Table of distance to the site's neighbours and change in volume per atom for point defects in crystals that contain oxygen

For 10 point defects in crystals that contain oxygen, the table gives the distance to the site's neighbours and change in volume per atom as calculated with HSE06 in the unnamed code.

```json
[
  {"crystal": "SiSn6O8", "crystal structure": "F-43m", "defect": "Li-doped, cell of 30 atoms", "mean distance to neighbours (Å)": 1.865, "change in volume (%)": -4.02},
  {"crystal": "CaRuPb2O6", "crystal structure": "R-3", "defect": "Sn-doped, cell of 30 atoms", "mean distance to neighbours (Å)": 2.102, "change in volume (%)": -0.69},
  {"crystal": "Ta2NiO6", "crystal structure": "P4_2/mnm", "defect": "25% Cr", "mean distance to neighbours (Å)": 2.033, "change in volume (%)": -0.33},
  {"crystal": "SnO2", "crystal structure": "Pbcn", "defect": "Ag-doped, cell of 24 atoms", "mean distance to neighbours (Å)": 2.068, "change in volume (%)": -0.27},
  {"crystal": "LiTaO3", "crystal structure": "R3c", "defect": "Cu-doped, cell of 70 atoms", "mean distance to neighbours (Å)": 2.402, "change in volume (%)": 0.53},
  {"crystal": "KNbO3", "crystal structure": "Amm2", "defect": "N-doped, cell of 40 atoms", "mean distance to neighbours (Å)": 2.047, "change in volume (%)": 0.69},
  {"crystal": "LiLa2FeO6", "crystal structure": "R-3", "defect": "Rh-doped, cell of 40 atoms", "mean distance to neighbours (Å)": 1.923, "change in volume (%)": 1.68},
  {"crystal": "TaNO", "crystal structure": "P2_1/c", "defect": "4.17% P", "mean distance to neighbours (Å)": 2.361, "change in volume (%)": 1.76},
  {"crystal": "Sr2SnO4", "crystal structure": "Cmce", "defect": "S-doped, cell of 28 atoms", "mean distance to neighbours (Å)": 2.459, "change in volume (%)": 5.80},
  {"crystal": "MoBi6O12", "crystal structure": "R-3", "defect": "4.17% S", "mean distance to neighbours (Å)": 2.633, "change in volume (%)": 9.70}
]
```

In most cases, a larger change in volume per atom goes together with a larger distance to the site's neighbours. Compare Rh-doped LiLa2FeO6 with Sn-doped CaRuPb2O6: Rh-doped LiLa2FeO6 has the larger change in volume per atom, 1.68 % against -0.69 %, while its distance to the site's neighbours of 1.923 Å is smaller than the 2.102 Å of Sn-doped CaRuPb2O6. MoBi6O12 with 4.17% S shows the largest distance to the site's neighbours in the table, at 2.633 Å, while Li-doped SiSn6O8 has the smallest, at 1.865 Å.